# Crystals with the rock-salt structure: band gap, lattice parameter a and density

The table lists band gap, lattice parameter a and density for 15 crystals with the rock-salt structure, calculated at the PBEsol+D3(BJ) level with GPAW. The mean atomic mass requires no calculation beyond the formula.

```json
[
  {"crystal": "LuBi", "band gap (eV)": 0.000, "a (Å)": 6.0419, "mean atomic mass (u)": 192, "density (g/cm³)": 11.56},
  {"crystal": "InN", "band gap (eV)": 0.197, "a (Å)": 4.6071, "mean atomic mass (u)": 64, "density (g/cm³)": 8.75},
  {"crystal": "CdO", "band gap (eV)": 0.000, "a (Å)": 4.6517, "mean atomic mass (u)": 64, "density (g/cm³)": 8.47},
  {"crystal": "InSb", "band gap (eV)": 0.000, "a (Å)": 5.9376, "mean atomic mass (u)": 118, "density (g/cm³)": 7.51},
  {"crystal": "GaN", "band gap (eV)": 0.568, "a (Å)": 4.2202, "mean atomic mass (u)": 42, "density (g/cm³)": 7.40},
  {"crystal": "ZnO", "band gap (eV)": 0.968, "a (Å)": 4.2369, "mean atomic mass (u)": 41, "density (g/cm³)": 7.11},
  {"crystal": "ZnSe", "band gap (eV)": 0.000, "a (Å)": 5.2026, "mean atomic mass (u)": 72, "density (g/cm³)": 6.81},
  {"crystal": "SrO", "band gap (eV)": 3.228, "a (Å)": 5.0867, "mean atomic mass (u)": 52, "density (g/cm³)": 5.23},
  {"crystal": "CaTe", "band gap (eV)": 1.220, "a (Å)": 6.1966, "mean atomic mass (u)": 84, "density (g/cm³)": 4.68},
  {"crystal": "SiC", "band gap (eV)": 0.000, "a (Å)": 4.0163, "mean atomic mass (u)": 20, "density (g/cm³)": 4.11},
  {"crystal": "CsCl", "band gap (eV)": 4.986, "a (Å)": 6.7763, "mean atomic mass (u)": 84, "density (g/cm³)": 3.59},
  {"crystal": "CaO", "band gap (eV)": 3.569, "a (Å)": 4.7321, "mean atomic mass (u)": 28, "density (g/cm³)": 3.52},
  {"crystal": "BeO", "band gap (eV)": 8.287, "a (Å)": 3.6156, "mean atomic mass (u)": 13, "density (g/cm³)": 3.51},
  {"crystal": "KF", "band gap (eV)": 6.393, "a (Å)": 5.2255, "mean atomic mass (u)": 29, "density (g/cm³)": 2.70},
  {"crystal": "LiH", "band gap (eV)": 2.666, "a (Å)": 3.9117, "mean atomic mass (u)": 4, "density (g/cm³)": 0.88}
]
```

Crystals with a larger band gap mostly have a lower density. An exception is GaN: its band gap is larger than that of SiC (0.568 eV against 0.000 eV), yet its density is higher (7.40 g/cm³ against 4.11 g/cm³).